We computed effective hole mass and minimum direct gap with rSCAN in GPAW for 8 crystals of two elements, and the table gives the results. For the structures, we relied on a prior relaxation with r2SCAN+D3(BJ). The mean atomic mass in the table is not a calculated result: it follows directly from the chemical formula.

```
crystal  structure  mean atomic mass (u)  hole mass (mₑ)  minimum direct gap (eV)
YCl3          C2/m                  48.8             1.5                     5.11
SeI2        rutile                 110.9             1.3                     1.14
AlCl3         C2/m                  33.3             1.5                     5.86
MoS2           R3m                  53.4             0.7                     1.77
TeI2        rutile                 127.1             0.8                     1.00
GaTe           R3m                  98.7             0.2                     1.09
SI2         rutile                  95.3             1.1                     1.23
SiS2      P4_2/nmc                  30.7             1.0                     2.31
```

At one end of the minimum direct gap range we find AlCl3 with 5.86 eV, and at the other end TeI2 with 1.00 eV. On the whole, a crystal with a higher mean atomic mass usually has a smaller minimum direct gap. The tendency does not hold for YCl3 compared with SiS2. Although the mean atomic mass of YCl3 is higher, at 48.8 u against 30.7 u, its minimum direct gap of 5.11 eV is larger than the 2.31 eV of SiS2.